Computed mean nearest-neighbour distance and density across crystals that contain titanium

The table lists mean nearest-neighbour distance and density for 8 crystals that contain titanium, calculated with AM05+U in VASP. The mean atomic mass is not a calculated result. It follows from the formula.

\begin{tabular}{lrrrr}
\hline
crystal & structure & mean atomic mass (u) & mean nearest-neighbour distance (Å) & density (g/cm³) \\
\hline
BaSrHfTiO6 & Pmmm & 55 & 2.1702 & 6.833 \\
SrTiO3 & I4/mcm & 37 & 2.0991 & 5.064 \\
Ti4Pb2ClO9F & Cm & 47 & 2.0271 & 5.651 \\
Sr2ZrTiO6 & I4/m & 41 & 2.1179 & 5.250 \\
Ti4Pb2O9F2 & C2/m & 46 & 2.0118 & 6.015 \\
ZrTiPb2O6 & P4/mmm & 65 & 2.1493 & 8.134 \\
Sr2ZrTiO6 & P4mm & 41 & 2.1315 & 5.138 \\
Ba2TiSnO6 & P4/mmm & 54 & 2.1821 & 6.574 \\
\hline
\end{tabular}

Crystals with a higher mean atomic mass tend to have a higher density as well. Not every pair follows the rule. The mean atomic mass of Ti4Pb2ClO9F is higher than that of Ti4Pb2O9F2, 47 u against 46 u, yet its density, 5.651 g/cm³, is lower than that of Ti4Pb2O9F2, 6.015 g/cm³. The volume per atom explains why Ti4Pb2ClO9F is less dense than Ti4Pb2O9F2 despite its heavier atoms. It reaches 13.9 Å³ for Ti4Pb2ClO9F and only 12.8 Å³ for Ti4Pb2O9F2. Density is mean atomic mass divided by this volume, so the volume difference decides the result. Splitting the table gives a mean density of 5.571 g/cm³ for the 4 crystals that contain strontium and 6.593 g/cm³ for the rest.